All values in the table are calculated results: the work function, density of states near the Fermi level and surface energy of 9 films that contain zirconium, obtained with PBEsol in Quantum ESPRESSO.

| crystal | crystal structure | film | work function (eV) | DOS within 0.2 eV of the Fermi level (states/eV per atom) | surface energy (J/m²) |
|---|---|---|---|---|---|
| ZrHf4C5(100) | C2/m | 9.4 Å | 3.86 | 0.520 | 4.3 |
| ZrHfTi4N6(100) | C2/m | 9.2 Å | 3.39 | 0.348 | 3.0 |
| ZrVNi4(100) | C2/m | 3.9 Å | 4.95 | 1.528 | 2.5 |
| Zr2CS(11-20) | P6_3/mmc | 8.5 Å | 3.24 | 0.471 | 2.5 |
| Zr2Ag(001) | I4/mmm | 6.0 Å | 3.84 | 1.787 | 2.4 |
| CaZrCo4Si4(010) | C2/m | 5.7 Å | 4.30 | 0.774 | 2.4 |
| ZrRuAs(10-10) | P-62m | 5.7 Å | 3.78 | 0.754 | 2.3 |
| Zr2Cu(110) | I4/mmm | 11.3 Å | 3.90 | 1.014 | 1.9 |
| ZrSiGe(001) | C2/c | 6.8 Å | 3.66 | 0.722 | 1.8 |

- Most of the time, the crystals whose density of states near the Fermi level is higher are also the ones whose work function is larger.
- This does not hold for Zr2Ag(001) and CaZrCo4Si4(010), though: the density of states near the Fermi level of Zr2Ag(001) is higher (1.787 states/eV per atom compared with 0.774 states/eV per atom), yet its work function is smaller than that of CaZrCo4Si4(010) (3.84 eV compared with 4.30 eV).
- ZrRuAs(10-10) compared with ZrHf4C5(100) does not follow the tendency either. With 0.754 states/eV per atom against 0.520 states/eV per atom, ZrRuAs(10-10) has the higher density of states near the Fermi level, yet ZrRuAs(10-10) has a work function of 3.78 eV, which is smaller than the 3.86 eV we got for ZrHf4C5(100).
- The density of states near the Fermi level ranges from 0.348 states/eV per atom for ZrHfTi4N6(100) up to 1.787 states/eV per atom for Zr2Ag(001).